### Crystals of space group P4/mmm: mean nearest-neighbour distance and maximum zone-centre phonon frequency without LO shift

This table gathers calculated mean nearest-neighbour distance and maximum zone-centre phonon frequency without LO shift for 11 crystals of space group P4/mmm. The calculations were done in VASP 6.6.1 with PBEsol.

```
crystal    mean nearest-neighbour distance (Å)  max. phonon at Γ, no LO shift (cm⁻¹)
ScAl2BiO6                                1.980                                   808
Sc2InN3                                  2.237                                   620
ZrMoCN                                   2.205                                   581
TiPbSO2                                  2.223                                   384
ZrAl6W                                   2.724                                   367
Al7Sn                                    2.855                                   309
FeNi                                     2.467                                   300
RbLiAu2                                  2.894                                   295
TiAl2Ag                                  2.782                                   293
NiPt2Os                                  2.675                                   216
NbIr                                     2.785                                   209
```

Of the crystals in the table, RbLiAu2 has the largest mean nearest-neighbour distance, at 2.894 Å, and ScAl2BiO6 has the smallest mean nearest-neighbour distance, at 1.980 Å. As a rule of thumb for this table, the maximum zone-centre phonon frequency without LO shift is lower in crystals whose mean nearest-neighbour distance is larger. Al7Sn and NiPt2Os go against this. Although Al7Sn has the larger mean nearest-neighbour distance of the two, 2.855 Å against 2.675 Å, its maximum zone-centre phonon frequency without LO shift is higher, 309 cm⁻¹ against 216 cm⁻¹.